### Films that contain gold: mean nearest-neighbour distance and work function

This table gives 11 films that contain gold and their mean nearest-neighbour distance and work function. All values come from PBEsol calculations run in the unnamed plane-wave code.

| crystal | crystal structure | film | mean nearest-neighbour distance (Å) | work function (eV) |
|---|---|---|---|---|
| Ni4Ag3Au11(110) | – | 8 Å, Ni at the surface | 2.57 | 4.8 |
| Y5Sc10Au3Te12(001) | – | 9 Å, Sc at the surface | 2.84 | 3.5 |
| In3Au2Sn(10-11) | R-3m | 12.0 Å | 2.80 | 4.2 |
| InCuAuSn(10-10) | – | 7 Å, In at the surface | 2.62 | 4.0 |
| AuPt(11-20) | WC type | 9.7 Å | 2.69 | 5.3 |
| Al2Au(111) | antifluorite | 13.9 Å | 2.58 | 4.3 |
| V8Au(101) | I4/mmm | 11.6 Å | 2.44 | 3.8 |
| AuSn2(001) | Pbca | 17.7 Å | 2.72 | 4.3 |
| Hf2Au(110) | I4/mmm | 9.1 Å | 2.85 | 3.9 |
| Ga3Au2Sb(111) | – | 14 Å, Sb at the surface | 2.65 | 4.3 |
| Zn3Ga3Au2Hg(10-10) | – | 12 Å, Hg at the surface | 2.66 | 4.5 |

In this table, the mean nearest-neighbour distance and the work function show no clear relation. The mean nearest-neighbour distance ranges from 2.44 Å for V8Au(101) to 2.85 Å for Hf2Au(110).